### A look at mean nearest-neighbour distance and density in crystals that contain iron

Calculations with PET-OMat-S, run in UPET, supplied the mean nearest-neighbour distance and density of the 11 crystals that contain iron collected in the table below. The mean atomic mass shown alongside follows from the formula alone and is not a calculated result.

| crystal | mean nearest-neighbour distance (Å) | density (g/cm³) | mean atomic mass (u) |
|---|---|---|---|
| NbFe (CsCl type) | 2.663 | 8.5 | 74.38 |
| Fe3Co3Pt2 (P-4m2) | 2.593 | 12.1 | 91.81 |
| FeCoNi3Pd3 (P4mm) | 2.532 | 9.9 | 76.26 |
| NbFe6Ge6 (P6/mmm) | 2.516 | 8.1 | 66.44 |
| Fe2Ni9Pt (P-3m1) | 2.489 | 10.1 | 69.58 |
| MnFeCo2Ni4 (Pmm2) | 2.481 | 8.7 | 57.93 |
| MnFe4 (I4/mmm) | 2.470 | 8.3 | 55.66 |
| Fe7Ni (P4/mmm) | 2.459 | 8.1 | 56.20 |
| Fe2Co3Ru (P4/mmm) | 2.456 | 9.2 | 64.93 |
| MnFe2 (Cmmm) | 2.438 | 8.2 | 55.54 |
| Mn2Fe9Co (P-6m2) | 2.408 | 9.1 | 55.95 |

The mean nearest-neighbour distance spans a range from 2.408 Å for Mn2Fe9Co up to 2.663 Å for NbFe. Broadly speaking, a larger mean nearest-neighbour distance goes hand in hand with a higher mean atomic mass in this table. The comparison between MnFe4 and Fe2Co3Ru breaks the pattern. The mean nearest-neighbour distance is 2.470 Å for MnFe4 and 2.456 Å for Fe2Co3Ru, but the mean atomic mass of MnFe4, 55.66 u, is lower than the 64.93 u found for Fe2Co3Ru.